Listed are 12 films that contain bismuth with their work function and surface energy, as calculated with PBE in VASP.

| crystal | crystal structure | film | work function (eV) | surface energy (J/m²) |
|---|---|---|---|---|
| Li3YBi2(10-10) | P-3m1 | 4.0 Å | 3.351 | 0.79 |
| Na6BiSb(11-20) | P-6m2 | 8.1 Å | 3.537 | 0.37 |
| HfPtBi(110) | I4mm | 12.1 Å | 3.921 | 0.97 |
| GaInBi2(11-20) | R-3m | 6.4 Å | 3.950 | 0.32 |
| InBi(110) | zinc blende | 19.3 Å | 4.129 | 0.25 |
| GaIn4Bi5(100) | I-4m2 | 7.2 Å | 4.141 | 0.27 |
| PtBiTe(001) | P2_13 | 13.5 Å | 4.309 | 0.38 |
| AlNiPdBi(100) | Pmn2_1 | 8.3 Å | 4.339 | 0.93 |
| Bi4Te3(11-20) | R-3m | 6.7 Å | 4.363 | 0.37 |
| CuAuSnBi(11-20) | P3m1 | 8.9 Å | 4.370 | 0.54 |
| RuBiO3(11-20) | R3c | 11.6 Å | 4.666 | 0.83 |
| VBiN2F2(010) | Cmmm | 3.8 Å | 5.158 | 0.24 |

No clear link between the surface energy and the work function appears here. The work function is largest for VBiN2F2(010), at 5.158 eV, and smallest for Li3YBi2(10-10), at 3.351 eV.